## Computed transverse speed of sound and Young's modulus, crystals that contain lithium

Calculated values of transverse speed of sound and Young's modulus follow for 15 crystals that contain lithium. Method: PBEsol. Program: VASP 6.6.1. Unlike the other columns, mean atomic mass follows from the formula alone.

```
crystal,structure,mean atomic mass (u),transverse speed of sound (km/s),Young's modulus (GPa)
Li3NbTe2S2,Cmm2,54.1,1.3,13.6
KLiI2,P4/mmm,75.0,1.5,20.4
LiNbCl6,R-3,39.1,1.9,25.4
NaLiCu2Se2,P4mm,52.5,1.9,47.9
BaLi2Se2,I4/mmm,61.8,2.3,62.2
Li2HCl,P4/mmm,12.6,4.1,64.2
Li8S3O,Pm-3m,14.0,4.1,74.9
Li4Mg4As3P,P-43m,31.7,3.7,92.7
LiInSi,half-Heusler,49.9,3.2,101.7
Li4Zn4As3P,P-43m,45.4,3.2,111.8
LiAgGeN2,P-4m2,43.1,3.1,147.1
Li3InCo2O6,C2/m,29.1,3.3,150.2
LiNiH2,P4/mmm,16.9,4.0,178.4
LiTiAlPd,F-43m,47.1,3.7,192.0
LiNbO3,cubic perovskite,29.6,5.0,257.6
```

As a rule, though with exceptions, a crystal with a higher transverse speed of sound here also has a higher Young's modulus. Li2HCl and LiAgGeN2 are an exception. The transverse speed of sound of Li2HCl, 4.1 km/s, exceeds that of LiAgGeN2, 3.1 km/s, yet the Young's modulus of Li2HCl is lower: 64.2 GPa against 147.1 GPa. Li8S3O is another exception. It has the higher transverse speed of sound (4.1 km/s against 3.3 km/s for Li3InCo2O6), yet its Young's modulus is lower, at 74.9 GPa against 150.2 GPa. Mean Young's modulus: 160.9 GPa for the 3 crystals that contain oxygen, 88.1 GPa for the rest.